The table lists the band gap and formation energy of 12 crystals that contain caesium. We calculate all values with PBE in GPAW.

```
crystal              band gap (eV)  formation energy (eV/atom)
Cs4NbBiBr3Cl9 (Cm)           0.520                      -1.586
Cs5ICl4 (P4/mmm)             4.059                      -1.839
Cs4PbTeC (R3m)               1.077                       0.034
Cs2PdAs2 (Cmcm)              0.939                      -0.525
Cs2SnI3Cl3 (Fmm2)            0.846                      -1.309
Cs2LiLaI6 (Fm-3m)            3.007                      -1.632
Cs2Na2Sb2O5 (Cm)             2.735                      -1.461
Cs2LaTa2O8 (P4/mmm)          0.000                      -2.514
CsAlH4 (I-4m2)               4.509                      -0.186
CsK3I2Br2 (I4/mmm)           3.810                      -1.702
Cs2NbAsP (Immm)              0.000                      -0.054
Cs2HfAsP (Immm)              0.000                      -0.236
```

The highest formation energy we find is that of Cs4PbTeC, 0.034 eV/atom, and the lowest formation energy is that of Cs2LaTa2O8, -2.514 eV/atom. In this table, the formation energy and the band gap show no clear relation. For the formation energy, we find a mean of -0.272 eV/atom among the 3 crystals that contain arsenic and a mean of -1.355 eV/atom among the others.